Calculated effective electron mass, maximum zone-centre phonon frequency without LO shift, minimum optical phonon frequency and mean nearest-neighbour distance of crystals of three elements

In this example, 6 crystals of three elements are compared. Their effective electron mass, maximum zone-centre phonon frequency without LO shift, minimum optical phonon frequency and mean nearest-neighbour distance were calculated with r2SCAN, using GPAW.

| crystal | structure | electron mass (mₑ) | max. phonon at Γ, no LO shift (cm⁻¹) | min. optical phonon at Γ (cm⁻¹) | mean nearest-neighbour distance (Å) |
|---|---|---|---|---|---|
| GaAgTe2 | I-42d | 0.079 | 204 | 32.7 | 2.6736 |
| Pb2SeS | P3m1 | 0.210 | 206 | 29.5 | 2.8859 |
| Cs2SnI6 | Fm-3m | 0.254 | 158 | 11.9 | 3.1755 |
| Al2AsP | R3m | 0.320 | 421 | 96.1 | 2.3963 |
| ZrSO | half-Heusler | 0.531 | 377 | 51.8 | 2.4912 |
| TiNiGe | half-Heusler | 0.940 | 290 | 246.5 | 2.4331 |

A larger effective electron mass mostly goes with a higher minimum optical phonon frequency in this table, but not in every case. An exception to this tendency is formed by Cs2SnI6 and GaAgTe2. The effective electron mass of Cs2SnI6 is larger (0.254 mₑ against 0.079 mₑ), yet its minimum optical phonon frequency (11.9 cm⁻¹) is lower than that of GaAgTe2 (32.7 cm⁻¹). The largest effective electron mass in the table is found for TiNiGe (0.940 mₑ), and the smallest effective electron mass for GaAgTe2 (0.079 mₑ).